# Overview of Young's modulus, volume per atom and density in crystals that contain silicon

This table collects calculated Young's modulus, volume per atom and density for 16 crystals that contain silicon. The calculations used PET-OMat-S+D3(BJ) and were carried out in UPET. Unlike the other columns, the mean atomic mass follows from the formula alone.

| crystal | Young's modulus (GPa) | volume per atom (Å³) | density (g/cm³) | mean atomic mass (u) |
|---|---|---|---|---|
| HfPtSi (half-Heusler) | 190 | 18.4 | 12.11 | 134 |
| HfNiSi (half-Heusler) | 245 | 15.6 | 9.44 | 88 |
| Cu2HgSiTe4 (Ama2) | 51 | 27.5 | 6.54 | 108 |
| CdSiN2 (R3m) | 163 | 12.2 | 5.75 | 42 |
| SiGeO4 (Cmmm) | 372 | 8.7 | 5.23 | 27 |
| Si3Ge4Pb (Amm2) | 84 | 23.6 | 5.11 | 73 |
| Si4Se7S (P3m1) | 62 | 21.1 | 4.57 | 58 |
| Mg2SiSnN4 (Pc) | 176 | 12.2 | 4.28 | 31 |
| Mg2SiSnN4 (Aem2) | 193 | 12.2 | 4.26 | 31 |
| Sr2CaGa3Si3H3 (R3) | 111 | 17.6 | 4.03 | 43 |
| Si7SnC8 (P3m1) | 379 | 10.9 | 3.91 | 26 |
| SiTeS (Ima2) | 22 | 28.7 | 3.62 | 63 |
| SiO2 (CdI2 type) | 163 | 9.3 | 3.57 | 20 |
| Ti3Si3N8 (P-6) | 146 | 12.1 | 3.34 | 24 |
| Si3N4 (P6_3/m) | 304 | 10.4 | 3.19 | 20 |
| MgSiN2 (P3m1) | 222 | 10.8 | 3.09 | 20 |

Of the crystals in the table, Si7SnC8 has the highest Young's modulus, at 379 GPa, and SiTeS has the lowest Young's modulus, at 22 GPa. As a rule, the Young's modulus falls as the volume per atom rises, although individual crystals deviate. The tendency does not hold for HfNiSi and SiO2. Although HfNiSi has a larger volume per atom (15.6 Å³ against 9.3 Å³), its Young's modulus is higher (245 GPa against 163 GPa). With volume per atom values of 10.9 Å³ and 10.8 Å³, Si7SnC8 and MgSiN2 are close in volume per atom. Their Young's modulus values, 379 GPa and 222 GPa, are not.